## Crystals that contain selenium: formation energies

Here are 15 crystals that contain selenium with their formation energies. These values come from PBEsol calculations run in VASP. The mean atomic mass column needs no calculation at all, since the formula fixes it.

```
crystal,structure,formation energy (eV/atom),mean atomic mass (u)
Si2GeSnSe8,Imm2,-0.0619,73
AgSbTeSe,I-4m2,-0.0629,109
CrGe2Se2S,Immm,-0.2161,65
PdPtSe4,P2_1/c,-0.2692,103
Pd6TeSe5,R32,-0.3067,97
Zn3PbSe4,Pm-3m,-0.3209,90
Zn3HgTe2Se2,Cm,-0.3957,101
CdSnSe2,P4/mmm,-0.4513,97
Pb2TeSe,R-3m,-0.4517,155
Cd3TeSe2,Imm2,-0.4916,104
Sn2Pb3Se2S3,C2/m,-0.5003,111
CdPb6Se7,R-3m,-0.5268,136
TiSn3Se2S6,Cm,-0.5774,63
SrSnSe3,P6_3/mmc,-0.8113,89
Sc2GeTe3Se,Imm2,-0.8982,89
```

If you sort by formation energy, Si2GeSnSe8 comes out on top with -0.0619 eV/atom and Sc2GeTe3Se at the bottom with -0.8982 eV/atom. Sorting by mean atomic mass doesn't put the formation energy values in any recognisable order for this table. With a mean atomic mass of 90 u for Zn3PbSe4 and 89 u for Sc2GeTe3Se, the two are close in that respect, yet the formation energy is quite different (-0.3209 eV/atom versus -0.8982 eV/atom).